### Computed band gap, mean nearest-neighbour distance and density for a set of crystals that contain selenium

For 7 crystals that contain selenium, the band gap, mean nearest-neighbour distance and density were calculated with LDA in Quantum ESPRESSO. The values are given below. The column of mean atomic mass was obtained from the formula alone.

```
crystal      structure  band gap (eV)  mean nearest-neighbour distance (Å)  mean atomic mass (u)  density (g/cm³)
SiSeS             P3m1          0.493                               2.3566                    46             4.06
WMoSe2S2          P3m1          0.583                               2.4275                    84             7.62
MoSeS            P-6m2          0.691                               2.4423                    69             6.34
Zn3CdTe2Se2       P3m1          0.000                               2.5057                    90             5.85
TiSe2        CdI2 type          0.000                               2.5120                    69             5.76
In2SeS           P-6m2          0.424                               2.5577                    85             5.35
SnSe         rock salt          0.000                               2.9461                    99             6.42
```

Where the mean nearest-neighbour distance is larger, the band gap is mostly smaller. Against the tendency, the band gap of MoSeS is larger than that of SiSeS (0.691 eV against 0.493 eV), although MoSeS has the larger mean nearest-neighbour distance (2.4423 Å against 2.3566 Å). A mean band gap of 0.548 eV is found for the 4 crystals that contain sulfur, against 0.000 eV for the rest.

The volumes from LDA usually fall slightly below measured values, which makes the densities slightly too high.